## Net spin moments per atom of crystals that contain chromium

The table lists net spin moments per atom for 11 crystals that contain chromium, calculated with PBE in CP2K. All geometries come from an earlier relaxation with PBEsol. Mean atomic masses come from the formulas, not from the calculations. Calculations of this kind leave open whether all these crystals can be made. Some exist only on paper.

| crystal | structure | net moment per atom (μB) | mean atomic mass (u) |
|---|---|---|---|
| Ca2CrHgS4 | P4/mmm | 0.00 | 58 |
| KCrAs2O7 | C2 | 0.27 | 32 |
| CrAl2N3 | Pmmn | 0.47 | 25 |
| TaCrWN3 | P-6 | 0.35 | 76 |
| NaCrSe2 | R-3m | 0.75 | 58 |
| CsCrI3 | P6_3/mmc | 0.80 | 113 |
| CrN | rock salt | 1.25 | 33 |
| Zr2Ta3CrN6 | P3m1 | 0.21 | 72 |
| Ti7CrN8 | P-3m1 | 0.12 | 31 |
| CrSb2 | Pnn2 | 0.00 | 99 |
| ZrCrCN | P3m1 | 0.45 | 42 |

Here the mean atomic mass says little about the net spin moment per atom.